**Effective electron mass, formation energy and mean nearest-neighbour distance of crystals of four elements**

Below are calculated effective electron mass, formation energy and mean nearest-neighbour distance for 13 crystals of four elements. Method: PBEsol, program: VASP 6.6.1.

| crystal | electron mass (mₑ) | formation energy (eV/atom) | mean nearest-neighbour distance (Å) |
|---|---|---|---|
| Ca2H3NO6 (P-62m) | 1.83 | −1.6745 | 1.3216 |
| NbVMn2O7 (Cm) | 1.98 | −2.1812 | 1.8351 |
| LaLuMgS4 (I4mm) | 0.70 | −1.6583 | 2.4825 |
| Ga4In2As3P3 (Cm) | 0.05 | −0.2735 | 2.4241 |
| BaHfCl2O2 (P4mm) | 0.76 | −2.6994 | 2.4773 |
| TaPb2BiO6 (Fm-3m) | 0.32 | −1.6855 | 2.2115 |
| CuAgBi2O4 (P-6m2) | 0.40 | −0.8220 | 2.0338 |
| Sn2Pb4P2O13 (Imm2) | 0.23 | −1.6013 | 1.9175 |
| ZnGa6SiN8 (Pm) | 0.20 | −0.6577 | 1.8837 |
| Mg3ZnCd4Te8 (I-4m2) | 0.10 | −0.5393 | 2.7441 |
| LaScTa2O8 (P2) | 2.36 | −3.2615 | 1.9785 |
| ScAl6GaN8 (F-43m) | 0.52 | −1.3694 | 1.9121 |
| Sr2Ga2HgO6 (R-3m) | 0.21 | −1.7486 | 1.9532 |

The formation energy runs from −3.2615 eV/atom for LaScTa2O8 up to −0.2735 eV/atom for Ga4In2As3P3. There is a rough inverse trend. A larger effective electron mass usually comes with a lower formation energy. ScAl6GaN8 and Sr2Ga2HgO6 go against this. ScAl6GaN8 has the larger effective electron mass of the two (0.52 mₑ against 0.21 mₑ), yet its formation energy is higher: −1.3694 eV/atom against −1.7486 eV/atom. The 8 crystals that contain oxygen have a mean formation energy of −1.9592 eV/atom, the others one of −0.8996 eV/atom.